The following table summarises calculated band gaps for 9 crystals of space group Imm2, obtained with HSE06@PBE in GPAW 26.7.0. Structural relaxation had been carried out with PBEsol before the properties were calculated. The column for the mean atomic mass requires no calculation, as its values are determined by the chemical formula alone.

```
crystal,band gap (eV),mean atomic mass (u)
Cd2HgS3,1.5,87
Al3Sb2P,1.5,59
Hf2SiSnO8,4.4,53
MgCd2S3,2.7,58
CsRbGa2BrCl5,1.9,61
CaZn2SeS2,2.9,52
Ag5IBrCl3,1.9,85
Al4GaN5,4.4,25
Mg2Cd2SiGeO8,3.4,36
```

The mean atomic mass and the band gap broadly move in opposite directions. Where the mean atomic mass is higher, the band gap is usually smaller. A counterexample is provided by Ag5IBrCl3, whose mean atomic mass of 85 u is higher than the 59 u of Al3Sb2P, while its band gap of 1.9 eV is larger than that of Al3Sb2P, which is 1.5 eV. For Hf2SiSnO8 and CaZn2SeS2, the mean atomic mass takes almost the same value (53 u and 52 u), whereas the band gap clearly does not (4.4 eV and 2.9 eV).